Calculated volume per atom and effective electron mass for crystals of space group Pm that contain oxygen

This table holds volume per atom and effective electron mass for 12 crystals of space group Pm that contain oxygen. The values come from PBEsol calculations in VASP.

```
crystal        volume per atom (Å³)  electron mass (mₑ)
Lu2Y2S3O3                     17.84               0.769
Lu3YS3O3                      17.81               0.699
Lu4S3O3                       17.39               0.708
Rb3NaLi4O4                    15.72               0.409
Pb2SeSO6                      15.02               0.563
TaNbBi2O8                     13.92               1.069
BaCaSn2O6                     13.72               0.190
Li4H8IBr2ClO4                 12.54               0.375
ZnGa2In2CdO8                  12.25               0.167
LaLuAl2O6                     12.00               0.490
MgZn3O4                       11.86               0.192
AlGa2InO6                     11.07               0.267
```

Lu2Y2S3O3 has the largest volume per atom in the table (17.84 Å³), and AlGa2InO6 has the smallest (11.07 Å³). The volume per atom tends to be larger where the effective electron mass is larger. One exception: TaNbBi2O8 has a larger effective electron mass than Lu3YS3O3 (1.069 mₑ against 0.699 mₑ), while its volume per atom is smaller (13.92 Å³ against 17.81 Å³). Some of these crystals exist only on paper, and calculations of this kind cannot show whether all of them can be made.